The table below gives the density of states near the Fermi level and maximum atomic spin moment of 9 crystals that contain titanium, calculated with revTPSS in VASP 6.6.1. The structures used had previously been relaxed with PBE. The mean atomic mass is not a calculated result but follows from the formula.

| crystal | DOS within 0.2 eV of the Fermi level (states/eV per atom) | mean atomic mass (u) | max. spin moment of an atom (μB) |
|---|---|---|---|
| Ba2TiRuO6 (C2/m) | 0.21 | 52 | 1.405 |
| TiFeO3 (Cmcm) | 0.29 | 30 | 3.629 |
| TiCrN2 (P4/mmm) | 0.31 | 32 | 2.426 |
| TiFeO3 (R-3) | 0.31 | 30 | 3.602 |
| TiVO4 (Imm2) | 0.34 | 27 | 0.979 |
| TiNbAl2Co4 (P4/mmm) | 0.41 | 54 | 0.864 |
| TiVO4 (Cmmm) | 0.47 | 27 | 0.979 |
| TiVO4 (I-4m2) | 0.53 | 27 | 1.003 |
| TiCo4W (F-43m) | 1.52 | 78 | 0.505 |

The maximum atomic spin moment ranges from 0.505 μB for TiCo4W to 3.629 μB for TiFeO3 (Cmcm). On the whole, a larger maximum atomic spin moment goes with a lower density of states near the Fermi level. One departure from the tendency involves TiFeO3 (R-3) and Ba2TiRuO6. Although TiFeO3 (R-3) has the larger maximum atomic spin moment of the two, at 3.602 μB against 1.405 μB, its density of states near the Fermi level of 0.31 states/eV per atom is higher than the 0.21 states/eV per atom of Ba2TiRuO6. Another exception is found for TiVO4 (I-4m2) and TiNbAl2Co4. Of the two, TiVO4 (I-4m2) has the larger maximum atomic spin moment, at 1.003 μB against 0.864 μB, but its density of states near the Fermi level (0.53 states/eV per atom) is higher than that of TiNbAl2Co4 (0.41 states/eV per atom). The 3 crystals that contain vanadium have a mean maximum atomic spin moment of 0.987 μB, against 2.072 μB for the rest.